Calculated density, mean nearest-neighbour distance and formation energy of crystals that contain gallium

Below are 15 crystals that contain gallium. Their density, mean nearest-neighbour distance and formation energy were calculated using PET-OMAD-S as implemented in UPET 0.3.1.

| crystal | structure | density (g/cm³) | mean nearest-neighbour distance (Å) | formation energy (eV/atom) |
|---|---|---|---|---|
| LiGa2Rh | Heusler | 7.73 | 2.59 | -0.57 |
| GaIn5N6 | P31m | 6.82 | 2.07 | -0.10 |
| Ga5SbN4 | I-4m2 | 6.11 | 2.06 | -0.33 |
| Sc3GaInN5 | R3m | 5.84 | 2.21 | -1.23 |
| Ga4InSb2As3 | Cm | 5.51 | 2.51 | -0.20 |
| GaInSeS | Pm | 5.43 | 2.47 | -0.50 |
| Ga2InAs3 | P3m1 | 5.40 | 2.48 | -0.25 |
| CsGaCuAs2 | P-4m2 | 5.15 | 2.69 | -0.20 |
| AlGa4As4N | R3m | 5.13 | 2.29 | -0.26 |
| AlGa3Sb3P | Pm | 4.98 | 2.51 | -0.15 |
| AlGaInAs3 | Fdd2 | 4.93 | 2.48 | -0.30 |
| GaInP2 | P3m1 | 4.50 | 2.41 | -0.27 |
| Ga6AsP5 | Cm | 4.37 | 2.36 | -0.38 |
| Al2Ga2InP5 | I-4m2 | 3.62 | 2.38 | -0.42 |
| GaAlP2 | Cm | 3.25 | 2.36 | -0.48 |

The values give no clear sign that density and formation energy are connected in this set.